For 9 crystals that contain phosphorus, the mean nearest-neighbour distance and Debye temperature were calculated with SevenNet-0 in SevenNet and collected in the table below.

```json
[
  {"crystal": "Al5AsP2N2", "structure": "R3m", "mean nearest-neighbour distance (Å)": 2.12, "elastic Debye temperature (K)": 436.6},
  {"crystal": "Al2AsP", "structure": "P3m1", "mean nearest-neighbour distance (Å)": 2.41, "elastic Debye temperature (K)": 408.8},
  {"crystal": "Mg3AsP", "structure": "Cmme", "mean nearest-neighbour distance (Å)": 2.63, "elastic Debye temperature (K)": 400.5},
  {"crystal": "AlGaPN", "structure": "P3m1", "mean nearest-neighbour distance (Å)": 2.07, "elastic Debye temperature (K)": 391.3},
  {"crystal": "Al3In3SbAs4P", "structure": "Cm", "mean nearest-neighbour distance (Å)": 2.50, "elastic Debye temperature (K)": 247.0},
  {"crystal": "In2SbP", "structure": "P4/mmm", "mean nearest-neighbour distance (Å)": 2.92, "elastic Debye temperature (K)": 231.6},
  {"crystal": "Ga3InSb2AsP", "structure": "Cm", "mean nearest-neighbour distance (Å)": 2.52, "elastic Debye temperature (K)": 207.7},
  {"crystal": "KBa4P3O", "structure": "I4/mcm", "mean nearest-neighbour distance (Å)": 2.70, "elastic Debye temperature (K)": 188.0},
  {"crystal": "In3Sb2P", "structure": "Imm2", "mean nearest-neighbour distance (Å)": 2.69, "elastic Debye temperature (K)": 161.8}
]
```

In most pairs of crystals, the one with the larger mean nearest-neighbour distance had the lower Debye temperature. Al2AsP and AlGaPN did not fit this. The mean nearest-neighbour distance of Al2AsP was larger (2.41 Å against 2.07 Å), but its Debye temperature, 408.8 K, was higher than the 391.3 K of AlGaPN. The mean nearest-neighbour distance was largest for In2SbP and smallest for AlGaPN, with values of 2.92 Å and 2.07 Å.